### Point defects in crystals that contain oxygen: gap between filled and empty levels and distance to the site's neighbours

The table lists the gap between filled and empty levels and distance to the site's neighbours of 13 point defects in crystals that contain oxygen, calculated with PBE+D3(BJ) in the unnamed plane-wave code.

```
crystal    crystal structure                      defect  gap between filled and empty levels (eV)  mean distance to neighbours (Å)
Te6Br2O11               Cmcm   S-doped, cell of 38 atoms                                      0.42                            3.527
CdSn2O3                 C2/m  Cl-doped, cell of 36 atoms                                      0.00                            2.854
Bi2SO5                  Aem2  Sn-doped, cell of 32 atoms                                      0.51                            2.564
SnO                   Pmn2_1   F-doped, cell of 32 atoms                                      0.00                            2.370
MgSnO2                    Pm  In-doped, cell of 24 atoms                                      0.00                            2.337
MgZnH4O4                C2/m  Cu-doped, cell of 40 atoms                                      0.85                            2.133
V2O5                    Pmmn                    12.5% Sn                                      0.41                            2.047
Zn3Pb5O8                P4mm  Ga-doped, cell of 32 atoms                                      0.00                            2.010
Bi2SeO5                 Aem2  Sn-doped, cell of 32 atoms                                      0.23                            1.996
NbI2O                     C2                    12.5% Ta                                      0.72                            1.943
ZnSn3O4                 I4mm  Al-doped, cell of 32 atoms                                      0.00                            1.824
CrO3                    Ama2   V-doped, cell of 32 atoms                                      0.52                            1.730
AsPO4                   Pnma  Si-doped, cell of 48 atoms                                      0.26                            1.638
```

A similar gap between filled and empty levels, 0.51 eV for Sn-doped Bi2SO5 and 0.52 eV for V-doped CrO3, does not bring a similar distance to the site's neighbours. The values are 2.564 Å and 1.730 Å. In this table, the gap between filled and empty levels and the distance to the site's neighbours show no clear relation. On average, the gap between filled and empty levels is 0.00 eV for the 4 crystals that contain tin and 0.44 eV for the rest.